Films with (11-20) faces: density of states near the Fermi level, work function and surface energy

Below are the density of states near the Fermi level, work function and surface energy of 19 films with (11-20) faces. None of these numbers are measured. They come from r2SCAN calculations done in GPAW.

```
crystal           crystal structure    film  DOS within 0.2 eV of the Fermi level (states/eV per atom)  work function (eV)  surface energy (J/m²)
ZrTi2(11-20)                  P-6m2  11.7 Å                                                      1.406                4.31                    2.0
CuIr(11-20)                    R-3m   8.0 Å                                                      1.135                4.60                    2.5
Y2C(11-20)                     R-3m   5.3 Å                                                      0.928                2.98                    1.5
MgZr(11-20)                    R-3m  10.6 Å                                                      0.892                3.40                    1.4
Ag2O(11-20)               CdI2 type   6.2 Å                                                      0.701                4.97                    1.1
CaSi2(11-20)                   R-3m   7.6 Å                                                      0.580                3.57                    1.2
PdTe(11-20)               NiAs type  10.4 Å                                                      0.560                4.72                    0.5
HfNbC2(11-20)                 P-6m2   6.4 Å                                                      0.528                3.66                    3.5
NbP(11-20)                  WC type   8.2 Å                                                      0.463                4.01                    2.5
YB2(11-20)                   P6/mmm   6.5 Å                                                      0.437                2.67                    2.0
ZrBeB(11-20)                  P-6m2   8.5 Å                                                      0.435                3.74                    3.0
AlCu(11-20)                 WC type   4.1 Å                                                      0.430                4.44                    1.4
HfTaC2(11-20)                  R-3m   4.8 Å                                                      0.413                3.86                    3.8
SrAlSi(11-20)                 P-6m2  10.6 Å                                                      0.396                3.68                    1.0
TiMoC2(11-20)                  R-3m   9.1 Å                                                      0.395                3.97                    3.0
TaSi2C3(11-20)                 P3m1   7.0 Å                                                      0.335                4.24                    1.2
SrAl2GaAs(11-20)               P3m1   6.4 Å                                                      0.303                3.76                    0.7
Cu2Ag(11-20)                  P-3m1   6.7 Å                                                      0.292                4.20                    1.2
NbS(11-20)                  WC type   4.9 Å                                                      0.178                3.94                    1.0
```

I could not see any consistent connection between the surface energies and the densities of states near the Fermi level in this set. The 3 crystals that contain zirconium have a mean density of states near the Fermi level of 0.911 states/eV per atom, while the rest average 0.505 states/eV per atom.